## Log entry: mean nearest-neighbour distance and Young's modulus of crystals of space group Pmm2 that contain nitrogen

This entry collects mean nearest-neighbour distance and Young's modulus of 13 crystals of space group Pmm2 that contain nitrogen. We calculated everything with PET-OMat-S, using UPET 0.3.1.

```
crystal    mean nearest-neighbour distance (Å)  Young's modulus (GPa)
VCrN2                                   2.0310                  607.7
TaWCN                                   2.2081                  603.2
TaNb3N4                                 2.2352                  532.2
TaNb2VN4                                2.1805                  523.9
VWN2                                    2.1267                  509.6
VMoN2                                   2.1139                  498.6
ZrWN2                                   2.2154                  445.3
TiTaCN                                  2.2047                  340.1
Zr2HfVN4                                2.2059                  305.5
YSc3In2N6                               2.2817                  261.1
YScIn2N4                                2.3199                  219.5
Al6As4PN                                2.2612                  105.1
Ga4SbAs2N                               2.2652                   91.2
```

- The mean nearest-neighbour distance runs from 2.0310 Å for VCrN2 up to 2.3199 Å for YScIn2N4.
- There is a general tendency for a larger mean nearest-neighbour distance to come with a lower Young's modulus.
- Not every pair follows it. For TaWCN the mean nearest-neighbour distance is 2.2081 Å and for VMoN2 it is 2.1139 Å, but the Young's modulus of TaWCN (603.2 GPa) is higher than that of VMoN2 (498.6 GPa).
- TaNb3N4 and TiTaCN are another exception: TaNb3N4 has the larger mean nearest-neighbour distance (2.2352 Å against 2.2047 Å), yet its Young's modulus is higher than that of TiTaCN (532.2 GPa against 340.1 GPa).
- The mean nearest-neighbour distance climbs steadily down the group: VCrN2 2.0310 Å, VMoN2 2.1139 Å, VWN2 2.1267 Å.